# Crystals that contain platinum: calculated volume per atom and elastic constant C12

Here we compare 10 crystals that contain platinum in terms of their volume per atom and elastic constant C12. The values were computed with MACE-MPA-0, using MACE.

| crystal | volume per atom (Å³) | C12 (GPa) |
|---|---|---|
| PtRh5B6 (R32) | 10.31 | 274.9 |
| CoNi2PtRu4 (P4/mmm) | 13.06 | 201.0 |
| MnFe2Pt9 (P4/mmm) | 15.06 | 193.8 |
| NbPt (NiAs type) | 19.19 | 174.4 |
| Ti2CuPt (P4mm) | 15.10 | 146.6 |
| In2Pt8Te (P4/mmm) | 17.51 | 146.4 |
| SrMgPt6O8 (Pm-3) | 12.45 | 137.1 |
| NiPtRu2 (P4mm) | 13.70 | 107.6 |
| MnCo6Pt (P4/mmm) | 11.80 | 61.0 |
| Al2Pt (P4/mmm) | 17.62 | 46.1 |

In this table, the volume per atom and the elastic constant C12 show no clear relation to each other. With a volume per atom of 17.51 Å³ for In2Pt8Te and 17.62 Å³ for Al2Pt, the two crystals are close in this respect, but their elastic constant C12 values of 146.4 GPa and 46.1 GPa are clearly apart. In this set, no crystal exceeds PtRh5B6 in elastic constant C12 (274.9 GPa), and none falls below Al2Pt (46.1 GPa).